Listed are 16 crystals that contain tungsten with their formation energy and elastic constant C12, as calculated with PET-MAD-S 1.6 in UPET 0.3.1.

```
crystal,structure,formation energy (eV/atom),C12 (GPa)
Cs2TiWCl6,P-3m1,-1.53,12
K2WCl6,Fm-3m,-1.57,19
WTeS6,P4/mmm,0.40,19
WS3,ReO3 type,-0.09,59
Al10WMo,P312,-0.22,79
AlIr2W,P4/mmm,-0.64,84
Nb4WSi5,R-3m,-0.10,92
W2MoSi5Ge,I4mm,-0.29,111
Ti3W3Sb2,R32,-0.18,117
TiWC,P3m1,-0.58,134
TaAl2WN4,P3m1,-0.95,160
Ti2Al10W3Mo,P4mm,-0.21,176
Ta2W2MoN5,P3m1,-0.67,188
ZrW2C3,P-3m1,-0.24,192
ZrWN,P4/nmm,-0.27,196
W2MoN3,P-62m,-0.28,197
```

In this set, the elastic constant C12 does not follow the formation energy in any clear way.